Collected here are 11 crystals that contain cadmium together with their effective electron mass and minimum direct gap, as calculated in SIESTA 5.4.2 with LDA. The geometries were taken from an earlier relaxation with PBE, a method different from the one used here. The mean atomic mass in the table is not a result of the calculations but follows directly from the formula.

| crystal | electron mass (mₑ) | minimum direct gap (eV) | mean atomic mass (u) |
|---|---|---|---|
| Sc2CdO4 (spinel) | 0.341 | 2.62 | 38.0 |
| Mg2Cd3HgTe6 (Cm) | 0.065 | 0.70 | 112.7 |
| ZnCdSn2O4 (Imm2) | 0.306 | 1.32 | 59.9 |
| Mg2Cd3Te4S (Cm) | 0.103 | 0.99 | 92.8 |
| Mg2Zn2CdO5 (R3m) | 0.209 | 0.65 | 37.2 |
| ZnCdSeS (P3m1) | 0.087 | 0.61 | 72.2 |
| MgCd3HgTe5 (Imm2) | 0.043 | 0.42 | 120.0 |
| MgCdSn2O4 (Imm2) | 2.039 | 1.35 | 54.8 |
| Zn2CdSnO4 (C2/m) | 0.419 | 1.15 | 53.2 |
| ZnAl4CdO8 (F-43m) | 0.311 | 3.10 | 29.6 |
| CdSi2SnO7 (C2) | 0.356 | 2.57 | 36.3 |

The minimum direct gap and the effective electron mass largely go together: a larger minimum direct gap usually comes with a larger effective electron mass. Not every pair fits, however. Compared with MgCdSn2O4, ZnAl4CdO8 has the larger minimum direct gap, 3.10 eV against 1.35 eV, and still its effective electron mass of 0.311 mₑ is smaller than the 2.039 mₑ of MgCdSn2O4. Sc2CdO4 and Zn2CdSnO4 also go against the tendency. With 2.62 eV for Sc2CdO4 and 1.15 eV for Zn2CdSnO4, Sc2CdO4 has the larger minimum direct gap, and yet its effective electron mass of 0.341 mₑ is smaller than that of Zn2CdSnO4 at 0.419 mₑ. Among these crystals, MgCd3HgTe5 has the smallest minimum direct gap, 0.42 eV, and ZnAl4CdO8 the largest, 3.10 eV. The mean minimum direct gap is 1.82 eV for the 7 crystals that contain oxygen and 0.68 eV for those that do not.